# C-axis lattice thermal conductivity at 300 K and volume per atom for a set of crystals that contain gallium

We report calculated c-axis lattice thermal conductivity at 300 K and volume per atom for 7 crystals that contain gallium. Calculations used PET-OMat-S in UPET.

| crystal | structure | c-axis lattice thermal conductivity at 300 K (W/(m K)) | volume per atom (Å³) |
|---|---|---|---|
| GaAl3N4 | P6_3mc | 104.31 | 10.9 |
| GaAl3N4 | P3m1 | 71.63 | 10.9 |
| AlGa3P4 | I-42m | 42.95 | 20.9 |
| ScGaN2 | R3m | 36.16 | 13.3 |
| Ga3SbP2 | I-4m2 | 13.16 | 23.7 |
| GaSb | R-3m | 12.75 | 30.4 |
| Ga2S3 | I4_1md | 4.50 | 25.4 |

The c-axis lattice thermal conductivity at 300 K ranges from 4.50 W/(m K) for Ga2S3 to 104.31 W/(m K) for GaAl3N4 (P6_3mc). The data show a general trend of volume per atom falling with increasing c-axis lattice thermal conductivity at 300 K. For AlGa3P4 and ScGaN2 the trend does not hold: AlGa3P4 has the higher c-axis lattice thermal conductivity at 300 K (42.95 W/(m K), 36.16 W/(m K) for ScGaN2), and its volume per atom of 20.9 Å³ is larger than the 13.3 Å³ of ScGaN2. Mean c-axis lattice thermal conductivity at 300 K: 72.96 W/(m K) for the 3 crystals that contain aluminium, 16.64 W/(m K) for the rest.